Calculations with MACE-MPA-0 in MACE gave the surface energy and mean nearest-neighbour distance listed here for 7 films that contain phosphorus.

| crystal | crystal structure | film | surface energy (J/m²) | mean nearest-neighbour distance (Å) |
|---|---|---|---|---|
| Al2PN(11-20) | R3m | 8.6 Å | 0.6 | 1.9893 |
| GaNi7P2(100) | I4/mmm | 3.6 Å | 1.7 | 2.2440 |
| ScPO4(100) | I-4 | 5.7 Å | 0.3 | 1.6198 |
| NbPS(001) | Immm | 18.0 Å | 1.5 | 2.4914 |
| Al2AsP(11-20) | R3m | 3.9 Å | 0.7 | 2.3422 |
| Ga2PN(11-20) | P3m1 | 3.6 Å | 0.3 | 1.9630 |
| Al3AsP2(11-20) | P3m1 | 7.9 Å | 0.7 | 2.3509 |

Crystals with a larger mean nearest-neighbour distance mostly had a higher surface energy as well. This did not hold for Al3AsP2(11-20) and GaNi7P2(100). Al3AsP2(11-20) had a larger mean nearest-neighbour distance (2.3509 Å, against 2.2440 Å for GaNi7P2(100)), and yet its surface energy was lower: 0.7 J/m² against 1.7 J/m². At the top of the range in mean nearest-neighbour distance stood NbPS(001) with 2.4914 Å, and at the bottom ScPO4(100) with 1.6198 Å.